Calculations with PBE in GPAW 26.7.0 gave the band gap and electron affinity listed here for 18 films that contain sulfur. Before these calculations, the crystal structures were relaxed with PBEsol.

| crystal | crystal structure | film | band gap (eV) | electron affinity (eV) |
|---|---|---|---|---|
| Sr2SO(11-20) | R-3m | 7.8 Å | 2.272 | 1.888 |
| Cd5SeS4(100) | Imm2 | 4.2 Å | 2.261 | 3.630 |
| Mg3TeSeS(11-20) | P3m1 | 10.6 Å | 2.209 | 3.344 |
| CdZnS2(11-20) | – | 8 Å, S at the surface | 2.205 | 3.912 |
| ScAgS2(11-20) | R3m | 3.7 Å | 1.934 | 3.881 |
| Al2GaInS6(010) | Cm | 5.5 Å | 1.842 | 3.995 |
| ZnSiS3(010) | Cc | 16.7 Å | 1.713 | 4.115 |
| Rb2S3(100) | Cmc2_1 | 7.4 Å | 1.692 | 2.730 |
| Sn2S3(010) | Pnma | 7.6 Å | 1.674 | 3.905 |
| BiSI(010) | Pnma | 6.2 Å | 1.366 | 3.813 |
| SnS(010) | Pnma | 4.0 Å | 1.245 | 3.886 |
| Hg2SeS(010) | Cm | 6.4 Å | 1.243 | 4.358 |
| TiS2(110) | I-42d | 5.7 Å | 1.033 | 5.391 |
| ZrS2(010) | P2_1/c | 6.3 Å | 0.875 | 3.500 |
| In2TeS(110) | Pmn2_1 | 7.8 Å | 0.799 | 4.611 |
| Ge2TeS(11-20) | R3m | 10.0 Å | 0.572 | 4.084 |
| PtS(101) | P4_2/mmc | 12.1 Å | 0.403 | 4.863 |
| MgCdS2(110) | P4/mmm | 15.9 Å | 0.322 | 4.478 |

At the top of the range in electron affinity stood TiS2(110) with 5.391 eV, and at the bottom Sr2SO(11-20) with 1.888 eV. Where the electron affinity was larger, the band gap was usually smaller.

This did not hold for Al2GaInS6(010) and ZrS2(010). Al2GaInS6(010) had a larger electron affinity (3.995 eV, against 3.500 eV for ZrS2(010)), and yet its band gap was larger: 1.842 eV against 0.875 eV. CdZnS2(11-20) (3.912 eV) and SnS(010) (3.886 eV) were close in electron affinity but far apart in band gap, at 2.205 eV and 1.245 eV.